**Band gap and volume per atom in a set of crystals that contain phosphorus**

Here we have calculated the band gap and volume per atom for 17 crystals that contain phosphorus, using r2SCAN as the method and the unnamed code as the program, and collected the results in a table.

```
crystal      structure  band gap (eV)  volume per atom (Å³)
ThPSe           P4/nmm          0.000                 23.45
Ni3P            P6_322          0.000                 12.06
AlIn3P2N2         Imm2          0.000                 19.11
Ca3Ag3Sb2P         P-6          0.000                 23.09
FeP               Pnma          0.000                 11.33
AlIn6BP6N2        Imm2          0.000                 20.38
NbP               Cmcm          0.000                 15.45
RuP2              Pnnm          0.628                 14.58
Bi4PIO4           C2/m          0.750                 20.11
Na4Mg4Sb3P          Cm          0.962                 30.36
InP              I-4m2          0.984                 25.79
Ga4In2As3P3         Cm          1.119                 23.18
Ga8SbP7          F-43m          1.190                 21.25
Ga3InB2P6           C2          1.273                 17.69
GaIn2P3           Imm2          1.274                 23.80
NbPO5           P4/nmm          3.736                 12.14
Sc2P3H3O9       P6_3/m          5.328                 13.79
```

If we compare the volume per atom with the band gap, no clear pattern appears in these data.